Using PBE in VASP, we computed the density and volume per atom of 17 crystals that contain lanthanum. The table summarizes these results. The mean atomic mass follows from the composition. It is not an output of the calculations.

| crystal | density (g/cm³) | mean atomic mass (u) | volume per atom (Å³) |
|---|---|---|---|
| LaOs3 (P4mm) | 16.5 | 177.4 | 17.8 |
| La2O (P3m1) | 6.0 | 97.9 | 26.9 |
| La3N (Cu3Au type) | 7.6 | 107.7 | 23.5 |
| La3Zr (Fm-3m) | 6.5 | 127.0 | 32.3 |
| LaBe2 (P4/mmm) | 2.6 | 52.3 | 32.8 |
| LaScN2 (P4/mmm) | 5.7 | 53.0 | 15.5 |
| LaPd3P (I-43m) | 8.6 | 97.8 | 18.9 |
| La3Pt2As (P6/mmm) | 7.6 | 147.0 | 32.1 |
| La3N (Im-3m) | 7.3 | 107.7 | 24.6 |
| LaYN2 (P4/nmm) | 6.4 | 64.0 | 16.6 |
| La3O (P6/mmm) | 6.8 | 108.2 | 26.5 |
| LaHfSb3 (cubic perovskite) | 5.7 | 136.5 | 39.6 |
| LaO4 (R-3m) | 4.6 | 40.6 | 14.7 |
| LaH3 (Fm-3m) | 5.5 | 35.5 | 10.8 |
| LaScF (P-6m2) | 4.7 | 67.6 | 23.7 |
| LaScF2 (P4/mmm) | 2.9 | 55.5 | 32.2 |
| LaZr (P4/mmm) | 6.7 | 115.1 | 28.6 |

We observe a positive trend between the mean atomic mass and the density. Exceptions may occur. An exception appears for LaHfSb3 and LaPd3P. Their mean atomic masses are 136.5 u and 97.8 u, so the mean atomic mass of LaHfSb3 is higher. Their densities are 5.7 g/cm³ and 8.6 g/cm³, so the density of LaHfSb3 is lower. Density is mean atomic mass over volume per atom. For LaHfSb3, the mean atomic mass is larger than for LaPd3P, but the volume per atom is also larger, 39.6 Å³ against 18.9 Å³. The volume difference dominates. Hence LaHfSb3 is the less dense crystal. The density reaches its maximum of 16.5 g/cm³ for LaOs3. Its minimum, 2.6 g/cm³, belongs to LaBe2.